The table below lists the minimum optical phonon frequency, maximum zone-centre phonon frequency without LO shift and volume per atom of 12 crystals that contain indium, all calculated with PET-MAD-S 1.6 in UPET.

| crystal | min. optical phonon at Γ (cm⁻¹) | max. phonon at Γ, no LO shift (cm⁻¹) | volume per atom (Å³) |
|---|---|---|---|
| GaIn4BN6 (Cm) | 107 | 763.8 | 12.64 |
| Al3GaIn2N6 (Cm) | 99 | 751.1 | 12.14 |
| Al3In2Sb4N (R3m) | -185 | 711.1 | 27.43 |
| ScAl2InN4 (P2/m) | 176 | 709.1 | 10.04 |
| In2O3 (C2/m) | 42 | 648.7 | 13.17 |
| In7P3N4 (R3m) | 31 | 563.5 | 19.49 |
| Al5In2As7 (I-4m2) | 44 | 384.4 | 24.39 |
| CuInS2 (Pmn2_1) | 51 | 355.0 | 21.29 |
| In2GeTe2S2 (I-4m2) | -176 | 236.5 | 26.75 |
| InCu (P4/mmm) | 106 | 146.3 | 16.85 |
| InTl2Cl3 (Cmmm) | -39 | 129.0 | 28.09 |
| In2Ge (antifluorite) | 98 | 118.6 | 26.51 |

Where the volume per atom is larger, the minimum optical phonon frequency is usually lower. One pair that breaks the pattern is In2Ge and In2O3. Although In2Ge has a larger volume per atom (26.51 Å³, compared with 13.17 Å³ for In2O3), its minimum optical phonon frequency is higher (98 cm⁻¹, compared with 42 cm⁻¹).

Al5In2As7 and In7P3N4 break the pattern too: Al5In2As7 has the larger volume per atom (24.39 Å³ against 19.49 Å³), yet its minimum optical phonon frequency, at 44 cm⁻¹, is higher than that of In7P3N4 (31 cm⁻¹). No crystal in the table has a volume per atom above that of InTl2Cl3, which comes to 28.09 Å³, and none falls below that of ScAl2InN4, at 10.04 Å³.

The phonon frequencies are tabulated below. By convention, imaginary frequencies are given as negative numbers, and any such value indicates that the structure is unstable in this arrangement.